Table of maximum gap near the Fermi level and maximum atomic spin moment for point defects in crystals that contain oxygen

Calculations with PBE+rVV10L in VASP supplied the maximum gap near the Fermi level and maximum atomic spin moment of the 14 point defects in crystals that contain oxygen shown in the table. The geometries used here come from an earlier relaxation with PBEsol.

```
crystal    crystal structure                                      defect  max. gap near the Fermi level (eV)  max. spin moment of an atom (μB)
KClO3                 P2_1/m                 K vacancy, cell of 39 atoms                               5.435                             0.059
Mg2HfSiO6                 R3         Mg-on-Si antisite, cell of 40 atoms                               4.926                             0.153
ZrHfSi2O8              I-4m2  Si vacancy (site 1 of 2), cell of 35 atoms                               3.801                             0.710
LaYO3                   P3m1                  Cd-doped, cell of 30 atoms                               3.693                             0.087
Ca3SiO5                  R3m  Ca vacancy (site 1 of 3), cell of 26 atoms                               3.410                             0.442
HfSi3O8                   C2                   N-doped, cell of 24 atoms                               3.364                             0.522
ZrSi3O8                   P3  Si vacancy (site 3 of 3), cell of 35 atoms                               3.209                             0.491
TiZnO3                   R3c                                    12.5% Al                               2.858                             0.207
SiGeN2O                 P2_1                                     8.33% S                               1.890                             0.294
MgGaInO4                 R3m                                     6.25% N                               1.312                             0.423
ZrHfGe2O8                I-4                   P-doped, cell of 24 atoms                               1.096                             0.127
KCuO                  I4/mmm           Cu interstitial, cell of 37 atoms                               0.552                             0.162
Na2Mn3O7                 P-1                   N-doped, cell of 24 atoms                               0.475                             2.724
W3MoO12                 P4mm                                     8.33% N                               0.301                             0.291
```

The maximum gap near the Fermi level is largest for the K vacancy in KClO3, with 5.435 eV, and smallest for W3MoO12 with 8.33% N, with 0.301 eV. Across the table, the maximum gap near the Fermi level and the maximum atomic spin moment vary without a recognizable connection. A mean maximum gap near the Fermi level of 3.433 eV applies to the 6 crystals that contain silicon, while the rest average 1.965 eV.